Listed below are the calculated formation energy and maximum zone-centre phonon frequency without LO shift of 10 crystals that contain silver. All values come from r2SCAN+D4 calculations carried out in the unnamed code.

```
crystal    structure  formation energy (eV/atom)  max. phonon at Γ, no LO shift (cm⁻¹)
KNa2AgO2        I4mm                       -1.11                                539.08
Na2TlAgO2       I4mm                       -0.93                                530.89
Na2InAgO2       I4mm                       -0.93                                529.90
AlAgSiS4         I-4                       -0.90                                528.49
AlAgS2      P6_3/mmc                       -0.92                                501.05
AgGaS2         I-42d                       -0.69                                366.24
AgBiPI           R3m                       -0.14                                259.80
InAgSe2        I-42d                       -0.52                                210.91
AgBiAsI          R3m                       -0.20                                183.32
AgBiSbI          R3m                       -0.20                                157.87
```

The table shows a tendency for the formation energy to be lower in crystals whose maximum zone-centre phonon frequency without LO shift is higher. The tendency does not hold for every pair. For AgBiPI, the maximum zone-centre phonon frequency without LO shift is higher than for AgBiAsI (259.80 cm⁻¹ and 183.32 cm⁻¹), but the formation energy is higher (-0.14 eV/atom and -0.20 eV/atom).